### Crystals that contain nitrogen: densities of states near the Fermi level

For 13 crystals that contain nitrogen we calculated the densities of states near the Fermi level with PBE in Quantum ESPRESSO. The values are set out in the following table. Structural relaxation was carried out separately, with PBEsol, prior to these calculations. Mean atomic masses are taken from the formulae rather than from the calculations.

```
crystal     structure  DOS within 0.2 eV of the Fermi level (states/eV per atom)  mean atomic mass (u)
Ti4V2CN         P-3m1                                                       1.13                 39.92
Ti2Ru2CN        I-4m2                                                       0.71                 53.98
Ti2NbMoN4      P4/mmm                                                       0.54                 42.58
Zr2N           rutile                                                       0.51                 65.48
ZrTiN          Pmn2_1                                                       0.51                 51.03
Zr2Ti3N5         R-3m                                                       0.39                 39.61
TaWN2            Pmm2                                                       0.39                 98.20
Zr2HfTi2N5       R-3m                                                       0.36                 52.67
Nb2W2CN          P4mm                                                       0.35                 96.58
WMoN2            P3m1                                                       0.34                 76.95
Ti2NbCN2         I4mm                                                       0.31                 38.11
LaAl2N3         P-3m1                                                       0.24                 39.15
TaN           WC type                                                       0.03                 97.48
```

- For density of states near the Fermi level, the extremes are Ti4V2CN at 1.13 states/eV per atom and TaN at 0.03 states/eV per atom, the former being the highest and the latter the lowest in the table.
- Comparing density of states near the Fermi level with mean atomic mass across the table shows no obvious pattern.
- The 4 crystals that contain carbon have a mean density of states near the Fermi level of 0.62 states/eV per atom, against 0.37 states/eV per atom for the remainder.